Calculated Young's modulus, mean nearest-neighbour distance and formation energy of crystals that contain arsenic

This table holds calculated Young's modulus, mean nearest-neighbour distance and formation energy for 16 crystals that contain arsenic. The method is PET-OMat-S, and the program is UPET 0.3.1.

```json
[
  {"crystal": "Al2InB3As6 (Cm)", "Young's modulus (GPa)": 120, "mean nearest-neighbour distance (Å)": 2.2121, "formation energy (eV/atom)": 0.08},
  {"crystal": "Ni2AsPS2 (P2_1)", "Young's modulus (GPa)": 151, "mean nearest-neighbour distance (Å)": 2.2609, "formation energy (eV/atom)": -0.35},
  {"crystal": "Ni4BiAs3P4 (P1)", "Young's modulus (GPa)": 136, "mean nearest-neighbour distance (Å)": 2.3134, "formation energy (eV/atom)": -0.22},
  {"crystal": "Al6As5P (Cm)", "Young's modulus (GPa)": 103, "mean nearest-neighbour distance (Å)": 2.4419, "formation energy (eV/atom)": -0.50},
  {"crystal": "ZnSiSbAs (C2)", "Young's modulus (GPa)": 82, "mean nearest-neighbour distance (Å)": 2.4868, "formation energy (eV/atom)": -0.05},
  {"crystal": "AlGa8InAs10 (P-4)", "Young's modulus (GPa)": 89, "mean nearest-neighbour distance (Å)": 2.4985, "formation energy (eV/atom)": -0.33},
  {"crystal": "Al3Ga3In2As8 (C2)", "Young's modulus (GPa)": 85, "mean nearest-neighbour distance (Å)": 2.5050, "formation energy (eV/atom)": -0.34},
  {"crystal": "GaIn2As2P (Imm2)", "Young's modulus (GPa)": 77, "mean nearest-neighbour distance (Å)": 2.5133, "formation energy (eV/atom)": -0.26},
  {"crystal": "In3AsP2 (C222)", "Young's modulus (GPa)": 74, "mean nearest-neighbour distance (Å)": 2.6006, "formation energy (eV/atom)": -0.23},
  {"crystal": "AlIn5As6 (Pmm2)", "Young's modulus (GPa)": 70, "mean nearest-neighbour distance (Å)": 2.6110, "formation energy (eV/atom)": -0.27},
  {"crystal": "BaNiPdAs2 (P2/m)", "Young's modulus (GPa)": 63, "mean nearest-neighbour distance (Å)": 2.6259, "formation energy (eV/atom)": -0.68},
  {"crystal": "CsKCr4As4 (C2/m)", "Young's modulus (GPa)": 64, "mean nearest-neighbour distance (Å)": 2.6263, "formation energy (eV/atom)": -0.18},
  {"crystal": "TaAs (NiAs type)", "Young's modulus (GPa)": 251, "mean nearest-neighbour distance (Å)": 2.6364, "formation energy (eV/atom)": -0.41},
  {"crystal": "Ba2SbAsS6 (Fm-3m)", "Young's modulus (GPa)": 82, "mean nearest-neighbour distance (Å)": 2.6796, "formation energy (eV/atom)": -0.83},
  {"crystal": "Li2Mg2BiAs (P4mm)", "Young's modulus (GPa)": 61, "mean nearest-neighbour distance (Å)": 2.7354, "formation energy (eV/atom)": -0.49},
  {"crystal": "La12AlGaAs2 (I4/mmm)", "Young's modulus (GPa)": 56, "mean nearest-neighbour distance (Å)": 3.4438, "formation energy (eV/atom)": -0.38}
]
```

Crystals with a higher Young's modulus mostly have a smaller mean nearest-neighbour distance. TaAs and ZnSiSbAs break the pattern. The Young's modulus of TaAs is higher (251 GPa against 82 GPa), but its mean nearest-neighbour distance is larger (2.6364 Å against 2.4868 Å). Of all entries, TaAs has the highest Young's modulus (251 GPa) and La12AlGaAs2 the lowest (56 GPa).